### Maximum atomic spin moments in a set of crystals that contain titanium

The table below gives the maximum atomic spin moments of 7 crystals that contain titanium, calculated with revPBE in GPAW 26.7.0. Note on method: the structures were relaxed with PBEsol ahead of, and independently of, the calculations reported here. Mean atomic masses are included for reference. They are fixed by the composition and do not come from the calculations.

```
crystal	structure	max. spin moment of an atom (μB)	mean atomic mass (u)
TiBr2	fluorite	1.425	69.22
Ti3TaCo8	R3m	0.357	66.33
TiTaO4	Cmmm	0.395	48.80
TiAl2BiO6	R3	0.751	40.68
TiCl2	fluorite	1.430	39.59
BaTiFe2O6	R3	3.664	39.29
TiCrCN	Cm	1.782	31.47
```

The largest maximum atomic spin moment in the table belongs to BaTiFe2O6 (3.664 μB). The smallest maximum atomic spin moment belongs to Ti3TaCo8 (0.357 μB). The mean atomic mass and the maximum atomic spin moment broadly move in opposite directions: entries whose mean atomic mass is higher mostly have a maximum atomic spin moment that is smaller. TiBr2 and TiTaO4 illustrate an exception: the mean atomic mass of TiBr2 (69.22 u) is higher than that of TiTaO4 (48.80 u), but the maximum atomic spin moment of TiBr2 (1.425 μB) is larger than that of TiTaO4 (0.395 μB). TiCl2 and BaTiFe2O6 are practically level in mean atomic mass, with 39.59 u and 39.29 u, yet their maximum atomic spin moment differs clearly, being 1.430 μB for the former and 3.664 μB for the latter. It should be borne in mind that some of these crystals exist only on paper, as calculations such as these cannot establish whether each can be made.